This table holds calculated Fermi velocities for 11 crystals that contain mercury. The method is r2SCAN, and the program is VASP 6.6.1. Before these calculations, the structures had been relaxed with PBEsol. The mean atomic mass is read off the formula. It is not an output of the calculations.

| crystal | mean Fermi velocity (×10⁵ m/s) | mean atomic mass (u) |
|---|---|---|
| Li3Hg (Fm-3m) | 8.502 | 55 |
| ZnHgS2 (P4/mmm) | 6.278 | 83 |
| Hg2PI (P3m1) | 6.480 | 140 |
| ZnHg2Pd (Pmm2) | 9.603 | 143 |
| Hg2AsI (P3m1) | 6.860 | 151 |
| Hg2SbI (P3m1) | 7.312 | 162 |
| HgTe (P6_3/mmc) | 3.510 | 164 |
| HgTe (rock salt) | 8.396 | 164 |
| LuHgSn (half-Heusler) | 6.221 | 165 |
| GaHg3 (I4/mmm) | 12.215 | 168 |
| Hf2Hg (I4/mmm) | 3.987 | 186 |

The Fermi velocity ranges from 3.510 ×10⁵ m/s for HgTe (P6_3/mmc) up to 12.215 ×10⁵ m/s for GaHg3. Sorting by mean atomic mass does not bring the Fermi velocity into any clear order. The mean atomic mass of Hg2SbI is 162 u, that of HgTe (P6_3/mmc) 164 u, close to each other. Yet the Fermi velocity is 7.312 ×10⁵ m/s for Hg2SbI and 3.510 ×10⁵ m/s for HgTe (P6_3/mmc).